## Formation energy, mean nearest-neighbour distance and density for a set of crystals of space group P4/nbm that contain oxygen

For 10 crystals of space group P4/nbm that contain oxygen, the formation energy, mean nearest-neighbour distance and density were calculated with MACE-MPA-0 using MACE 0.3.16. The results are given in the table.

```
crystal    formation energy (eV/atom)  mean nearest-neighbour distance (Å)  density (g/cm³)
SiCO4                           -1.15                                 1.53            4.104
ZrTiO4                          -3.31                                 1.94            5.138
LaScAl2O6                       -3.31                                 1.97            5.296
LaTiAl2O6                       -3.04                                 1.96            5.386
SnCO4                           -1.11                                 1.56            5.802
ZrGeO4                          -2.64                                 1.88            5.872
LaLuAl2O6                       -3.42                                 1.99            7.271
LaAl2BiO6                       -2.82                                 2.04            7.394
HfTiO4                          -3.41                                 1.94            7.589
HfGeO4                          -2.73                                 1.87            8.383
```

For most pairs of crystals in the table, the one with the larger mean nearest-neighbour distance has the lower formation energy. Compared with HfTiO4, LaAl2BiO6 has a larger mean nearest-neighbour distance (2.04 Å against 1.94 Å) and nevertheless a higher formation energy (-2.82 eV/atom against -3.41 eV/atom). The largest mean nearest-neighbour distance in the table is found for LaAl2BiO6, with 2.04 Å. The smallest mean nearest-neighbour distance is that of SiCO4, with 1.53 Å.